Listed below are the density of states near the Fermi level, formation energy and volume per atom of 8 crystals that contain zirconium, as obtained from calculations at the PBEsol level with VASP 6.6.1. The column for mean atomic mass is derived from the chemical formulae rather than from the calculations.

| crystal | structure | DOS within 0.2 eV of the Fermi level (states/eV per atom) | formation energy (eV/atom) | mean atomic mass (u) | volume per atom (Å³) |
|---|---|---|---|---|---|
| Zr2Hf2AsC3 | R-3m | 0.2 | −0.997 | 81.3 | 14.1 |
| ZrTaRuN3 | P-6 | 0.6 | −0.683 | 69.2 | 11.3 |
| Zr7V | P-6m2 | 1.0 | 0.109 | 86.2 | 21.5 |
| ZrHfPdSi | Pm | 0.7 | −0.709 | 101.1 | 17.9 |
| Zr2HfSiN2 | Amm2 | 0.5 | −1.086 | 69.5 | 16.6 |
| ZrTa3Al2C2 | P3m1 | 0.3 | −0.614 | 89.0 | 14.7 |
| ZrHfNi6 | P-6m2 | 0.3 | −0.523 | 77.7 | 12.5 |
| Mg2Zr | cubic Laves | 1.7 | 0.175 | 46.6 | 21.5 |

A positive relation between density of states near the Fermi level and volume per atom is apparent. Crystals whose density of states near the Fermi level is higher generally have a larger volume per atom, though not in every case. ZrTaRuN3 and ZrTa3Al2C2 go against this tendency. ZrTaRuN3 has the higher density of states near the Fermi level of the two (0.6 states/eV per atom against 0.3 states/eV per atom). Yet its volume per atom is smaller: 11.3 Å³ against 14.7 Å³.